### Calculated density of states near the Fermi level, maximum atomic spin moment and work function of films that contain manganese

Below are the density of states near the Fermi level, maximum atomic spin moment and work function of 8 films that contain manganese. They were calculated, not measured. The method was LDA, and the program was CP2K 2026.2. The crystal structures had been relaxed with PBE before these calculations.

```json
[
  {"crystal": "MnFeB8(110)", "crystal structure": "P2/m", "film": "5.0 Å", "DOS within 0.2 eV of the Fermi level (states/eV per atom)": 0.23, "max. spin moment of an atom (μB)": 0.5, "work function (eV)": 5.35},
  {"crystal": "MnSn2Te6(001)", "crystal structure": "–", "film": "8 Å, Sn at the surface", "DOS within 0.2 eV of the Fermi level (states/eV per atom)": 0.51, "max. spin moment of an atom (μB)": 3.5, "work function (eV)": 5.30},
  {"crystal": "MnZn3(111)", "crystal structure": "Cu3Au type", "film": "8.8 Å", "DOS within 0.2 eV of the Fermi level (states/eV per atom)": 0.54, "max. spin moment of an atom (μB)": 4.0, "work function (eV)": 4.53},
  {"crystal": "MnP(001)", "crystal structure": "Pnma", "film": "11.7 Å", "DOS within 0.2 eV of the Fermi level (states/eV per atom)": 0.60, "max. spin moment of an atom (μB)": 2.6, "work function (eV)": 5.03},
  {"crystal": "CaMnBi2(100)", "crystal structure": "P4/nmm", "film": "4.6 Å", "DOS within 0.2 eV of the Fermi level (states/eV per atom)": 0.73, "max. spin moment of an atom (μB)": 4.2, "work function (eV)": 4.18},
  {"crystal": "MnNiP(010)", "crystal structure": "Pnma", "film": "6.9 Å", "DOS within 0.2 eV of the Fermi level (states/eV per atom)": 0.76, "max. spin moment of an atom (μB)": 3.7, "work function (eV)": 4.59},
  {"crystal": "Mn2FeSn(100)", "crystal structure": "Ama2", "film": "4.3 Å", "DOS within 0.2 eV of the Fermi level (states/eV per atom)": 1.07, "max. spin moment of an atom (μB)": 3.8, "work function (eV)": 4.43},
  {"crystal": "MnNi3(111)", "crystal structure": "Cu3Au type", "film": "4.1 Å", "DOS within 0.2 eV of the Fermi level (states/eV per atom)": 1.20, "max. spin moment of an atom (μB)": 3.9, "work function (eV)": 4.80}
]
```

Where the work function is larger, the maximum atomic spin moment is mostly smaller. MnSn2Te6(001) does not fit this pattern when set beside MnP(001). Its work function is larger, 5.30 eV against 5.03 eV. Its maximum atomic spin moment is larger, 3.5 μB against 2.6 μB. The maximum atomic spin moment ranges from 0.5 μB for MnFeB8(110) to 4.2 μB for CaMnBi2(100).